Here are 10 films that contain indium. For each I give the mean nearest-neighbour distance and surface energy as I calculated them at the PET-MAD-S 1.6 level with UPET.

```
crystal             crystal structure    film  mean nearest-neighbour distance (Å)  surface energy (J/m²)
InBAsP(11-20)                    P3m1   5.6 Å                                 2.10                   0.47
Cs2ScInF6(110)                  Fm-3m   6.7 Å                                 2.23                   0.13
GaIn4P5(100)                     Imm2   8.2 Å                                 2.46                   0.72
AlInSbP(11-20)                    R3m   8.5 Å                                 2.47                   0.62
AlGaInAs3(010)                   Imm2   8.3 Å                                 2.48                   0.67
Al3In2SbAs4(11-20)                R3m   6.3 Å                                 2.49                   0.68
In4AsP3(010)                       Cm  10.5 Å                                 2.54                   0.60
AlInSbAs(11-20)                  P3m1  19.7 Å                                 2.55                   0.53
AgInTe2(11-20)                    R3m   4.7 Å                                 2.72                   0.19
InSb(110)                 zinc blende  13.8 Å                                 2.82                   0.47
```

Mean nearest-neighbour distance and surface energy don't seem to be connected here in any obvious way.